# Comparing mean nearest-neighbour distance and maximum atomic spin moment across crystals that contain manganese

To get a feel for how such data can be read, we start from a table of 8 crystals that contain manganese. Their mean nearest-neighbour distance and maximum atomic spin moment were calculated with PBEsol in Quantum ESPRESSO. We should keep in mind that the mean atomic mass is fixed by the formula and is therefore not a calculated result.

```
crystal     structure  mean nearest-neighbour distance (Å)  max. spin moment of an atom (μB)  mean atomic mass (u)
MnFe4B2P       I4/mcm                                2.077                              1.89                    41
SrCaTiMnO6       Pmmm                                2.042                              2.29                    33
Ca2Mn3O8         C2/m                                1.934                              2.42                    29
MnNiPtRu         Pmmm                                2.579                              2.77                   102
NaMnO2            P-1                                2.014                              3.04                    27
MnAu             C2/m                                2.719                              3.56                   126
LiMnF3            R-3                                1.995                              4.08                    24
MnCdTe2           R3m                                2.727                              4.26                   106
```

Of all the crystals listed, MnCdTe2 has the largest mean nearest-neighbour distance (2.727 Å) and Ca2Mn3O8 the smallest (1.934 Å). As a rule of thumb for this table, a higher mean atomic mass mostly comes with a larger mean nearest-neighbour distance, even if not every pair of crystals follows it. Not every pair follows the trend, however. Ca2Mn3O8 has a higher mean atomic mass than NaMnO2, with 29 u compared with 27 u, but its mean nearest-neighbour distance of 1.934 Å is smaller than the 2.014 Å of NaMnO2.